The table below gives the calculated density of states near the Fermi level and distance to the site's neighbours of 20 point defects in crystals that contain germanium, obtained with PBE in CP2K.

```
crystal     crystal structure                                                                 defect  DOS within 0.4 eV of the Fermi level (states/eV per atom)  mean distance to neighbours (Å)
BaAlGe                  P-6m2  Sn-doped, +2.25% biaxial strain in the (0001) plane, cell of 24 atoms                                                      0.501                            2.752
Ni8Si3Ge                   Pm                                                               6.25% Au                                                      0.449                            2.677
Pd2Pt2GeSn               Pmmm                                                               12.5% In                                                      0.339                            2.841
SiGeSn2                  Pmm2                                                                 25% As                                                      0.327                            2.658
Pt2SiGe                P2_1/m                                                                 25% Zn                                                      0.296                            2.757
Si3GeSn4                   Pm                                                                 25% Sb                                                      0.270                            2.774
Mo4Si3Ge5                  Pm                                                                 20% As                                                      0.234                            2.812
Ge                       Ia-3                                             Si-doped, cell of 32 atoms                                                      0.220                            2.467
Ge7Pb                    P3m1                                              P-doped, cell of 32 atoms                                                      0.204                            2.504
Si3Ge2C                  Imm2                      16.7% Ga, +1.6% biaxial strain in the (001) plane                                                      0.197                            2.249
Si2GeC                 P6_3mc                                              P-doped, cell of 32 atoms                                                      0.185                            2.384
Ge4Sn                    C2/m                                                                12.5% P                                                      0.167                            2.485
Si2Ge3Sn                 P3m1                                             Bi-doped, cell of 24 atoms                                                      0.162                            2.750
Si2Ge3Sn5                 R3m                                                               6.67% Al                                                      0.148                            2.561
Si7Ge3C4                 Imm2                                                                12.5% N                                                      0.143                            1.929
Si7Ge                      R3   Al-doped, −1.5% biaxial strain in the (0001) plane, cell of 32 atoms                                                      0.137                            2.461
Ge3C                    P-4m2                                                               8.33% Ga                                                      0.128                            2.144
Si2Ge7Sn                  R3m                                                                 25% Ga                                                      0.126                            2.507
Si9GeC2                  P3m1                                                               2.78% As                                                      0.106                            2.395
SiGe4C5                    Cm                                             Ga-doped, cell of 30 atoms                                                      0.067                            2.053
```

On the whole, the distance to the site's neighbours is larger where the density of states near the Fermi level is higher. Not every pair fits. Si3Ge2C with 16.7% Ga has a density of states near the Fermi level of 0.197 states/eV per atom and Si2Ge7Sn with 25% Ga one of 0.126 states/eV per atom, yet the distance to the site's neighbours of Si3Ge2C with 16.7% Ga (2.249 Å) is smaller than that of Si2Ge7Sn with 25% Ga (2.507 Å). Of the crystals listed, 6 contain carbon. Their mean distance to the site's neighbours is 2.192 Å, compared with 2.643 Å for the rest.